The table lists the minimum direct gap and layer spacing of 11 sheets that contain oxygen, which we calculate with vdW-DF-C09 in SIESTA.

| crystal | form | minimum direct gap (eV) | layer spacing (Å) |
|---|---|---|---|
| SnO | 3 layers | 1.837 | 4.769 |
| ZnMoO4 | 2 layers | 2.662 | 6.047 |
| WMoO6 | 2 layers | 1.520 | 6.890 |
| PbO | 4 layers | 1.899 | 4.853 |
| MoO3 | 2 layers | 2.360 | 6.921 |
| PtO2 | 4 layers | 1.921 | 3.912 |
| MoSnO5 | 2 layers | 2.416 | 6.839 |
| Na2SnH6O6 | 2 layers | 3.583 | 4.359 |
| YIO | 2 layers | 3.680 | 9.013 |
| MgSn3O4 | 2 layers | 2.059 | 4.565 |
| MgPb3O4 | 2 layers | 2.497 | 4.574 |

No clear tendency connects minimum direct gap and layer spacing in the table. WMoO6 gives the smallest minimum direct gap we find in this table, 1.520 eV, while YIO gives the largest minimum direct gap, 3.680 eV.